Calculated volume per atom and minimum optical phonon frequency for crystals that contain aluminium

This brief covers 6 crystals that contain aluminium. The volume per atom and minimum optical phonon frequency in the table come from my WC calculations in GPAW 26.7.0.

| crystal | structure | volume per atom (Å³) | min. optical phonon at Γ (cm⁻¹) |
|---|---|---|---|
| LiAl2Ni | Heusler | 12.5 | 216.88 |
| LiAl2Pt | Heusler | 13.9 | 192.13 |
| AlB2AsP2 | I-4m2 | 15.0 | 143.29 |
| AlIn3As4 | P-43m | 26.6 | 47.28 |
| AlGaBiSb | P3m1 | 30.2 | 30.99 |
| LaAl6 | Pm-3m | 31.4 | -95.22 |

For volume per atom, the range runs from 12.5 Å³ for LiAl2Ni up to 31.4 Å³ for LaAl6. The sequence by volume per atom is the sequence by minimum optical phonon frequency read backwards, entry for entry. A negative phonon frequency in the table denotes an imaginary one. It indicates that the structure, in this form, is not stable.